# Crystals of space group P2: lattice parameter c and mean nearest-neighbour distance

For 8 crystals of space group P2 we have calculated the lattice parameter c and mean nearest-neighbour distance with rev-vdW-DF2, using VASP 6.6.1, and the results are collected in the following table.

\begin{tabular}{lrr}
\hline
crystal & c (Å) & mean nearest-neighbour distance (Å) \\
\hline
Hg4TeSO8 & 8.6228 & 1.834 \\
ZrHf2TiSe8 & 6.3947 & 2.619 \\
ZrHfCl8 & 6.2761 & 2.388 \\
ZrTa2SnS8 & 6.2496 & 2.472 \\
ZrPt2SnS8 & 6.1617 & 2.427 \\
ZrTi2SnS8 & 6.1155 & 2.460 \\
ZrMo2SnS8 & 5.8682 & 2.441 \\
WSiGeO6 & 5.8113 & 1.694 \\
\hline
\end{tabular}

The largest mean nearest-neighbour distance in the table belongs to ZrHf2TiSe8 (2.619 Å), the smallest to WSiGeO6 (1.694 Å). In this set of crystals, knowing the lattice parameter c tells us little about the mean nearest-neighbour distance. The two show no clear connection. For ZrMo2SnS8 the lattice parameter c is 5.8682 Å, for WSiGeO6 it is 5.8113 Å, hardly different. The mean nearest-neighbour distance of the two, 2.441 Å and 1.694 Å, differs clearly.